## Calculated band gap, electron affinity and ionisation energy for a set of films with (11-20) faces

Calculations with GPAW at the PBEsol+D3 level supply the band gap, electron affinity and ionisation energy of the 17 films with (11-20) faces assembled in the table. The geometries entering these calculations stem from an earlier relaxation with PBEsol.

| crystal | crystal structure | film | band gap (eV) | electron affinity (eV) | ionisation energy (eV) |
|---|---|---|---|---|---|
| BeO(11-20) | wurtzite | 6.7 Å | 6.49 | 0.51 | 7.0 |
| AlGaPN(11-20) | P3m1 | 3.5 Å | 2.50 | 3.17 | 5.7 |
| MgZnNF(11-20) | P-6m2 | 5.3 Å | 1.37 | 3.21 | 4.6 |
| AlGaInAs3(11-20) | P3m1 | 4.1 Å | 1.66 | 3.71 | 5.4 |
| Ga2InP3(11-20) | P3m1 | 3.9 Å | 1.80 | 3.77 | 5.6 |
| Al2PN(11-20) | P3m1 | 6.9 Å | 1.48 | 3.82 | 5.3 |
| Ga3SbAsP(11-20) | P3m1 | 8.1 Å | 0.87 | 3.94 | 4.8 |
| Cd2PI(11-20) | P3m1 | 8.7 Å | 1.34 | 3.96 | 5.3 |
| Zn2Cd2TeS3(11-20) | P3m1 | 10.1 Å | 1.19 | 4.00 | 5.2 |
| Bi2TeSe(11-20) | R-3m | 4.7 Å | 0.19 | 4.04 | 4.2 |
| In2BAs3(11-20) | P3m1 | 6.0 Å | 0.34 | 4.15 | 4.5 |
| Ga3AsP2(11-20) | P3m1 | 7.8 Å | 1.05 | 4.19 | 5.2 |
| Cd2HgTe2Se(11-20) | P3m1 | 9.0 Å | 1.06 | 4.20 | 5.3 |
| SnGeSiC(11-20) | P3m1 | 7.4 Å | 0.27 | 4.34 | 4.6 |
| In2SbAs(11-20) | R3m | 6.7 Å | 0.24 | 4.43 | 4.7 |
| Al2InAsP2(11-20) | P3m1 | 10.0 Å | 0.92 | 4.52 | 5.4 |
| AlGaAsN(11-20) | P3m1 | 5.3 Å | 0.49 | 4.61 | 5.1 |

At one end of the range of ionisation energies stands BeO(11-20) with 7.0 eV, at the other Bi2TeSe(11-20) with 4.2 eV. On the whole, the ionisation energy and the band gap rise together: where the ionisation energy is higher, the band gap is usually larger too. One pair that goes against it is Al2InAsP2(11-20) and MgZnNF(11-20). Although Al2InAsP2(11-20) has the higher ionisation energy, 5.4 eV compared with 4.6 eV, its band gap of 0.92 eV is smaller than the 1.37 eV of MgZnNF(11-20).